### Crystals that contain sulfur: maximum zone-centre phonon frequency without LO shift, Debye temperature, elastic constant C13 and minimum optical phonon frequency

The table holds calculated maximum zone-centre phonon frequency without LO shift, Debye temperature, elastic constant C13 and minimum optical phonon frequency for 13 crystals that contain sulfur. All runs used Stillinger-Weber in LAMMPS.

| crystal | structure | max. phonon at Γ, no LO shift (cm⁻¹) | elastic Debye temperature (K) | C13 (GPa) | min. optical phonon at Γ (cm⁻¹) |
|---|---|---|---|---|---|
| ZnS | wurtzite | 473.80 | 289.40 | 63 | 85 |
| Zn8TeSe3S4 | P3m1 | 452.04 | 317.28 | 61 | 30 |
| Zn3Cd2TeS4 | R3m | 443.55 | 313.34 | 57 | 42 |
| Zn5Cd2S7 | R3m | 459.56 | 331.15 | 56 | 36 |
| Zn2CdHgS4 | R3m | 451.14 | 292.15 | 56 | 49 |
| Zn2Cd3HgS6 | P3m1 | 445.01 | 310.95 | 47 | 38 |
| Zn3Hg3TeSe2S3 | P31m | 405.54 | 234.38 | 47 | 65 |
| Zn3Hg3Se5S | P3m1 | 417.04 | 216.66 | 43 | 27 |
| Hg4Se3S | P3m1 | 335.35 | 174.01 | 39 | 32 |
| Cd2HgTe2S | P3m1 | 336.63 | 193.97 | 32 | 41 |
| Cd8TeSe3S4 | P3m1 | 367.58 | 273.92 | 31 | 28 |
| Cd4SeS3 | P3m1 | 375.39 | 309.01 | 30 | 58 |
| Cd4Se3S | P3m1 | 358.77 | 271.15 | 30 | 52 |

Crystals with a higher Debye temperature mostly have a higher maximum zone-centre phonon frequency without LO shift as well, though not in every case. Compare Zn3Cd2TeS4 with ZnS: Zn3Cd2TeS4 has the higher Debye temperature (313.34 K versus 289.40 K), but a maximum zone-centre phonon frequency without LO shift (443.55 cm⁻¹) that is lower than that of ZnS (473.80 cm⁻¹). The crystals that contain mercury, 6 in number, average 237.02 K in Debye temperature, while the rest average 300.75 K. The highest Debye temperature in the table belongs to Zn5Cd2S7, at 331.15 K, and the lowest to Hg4Se3S, at 174.01 K.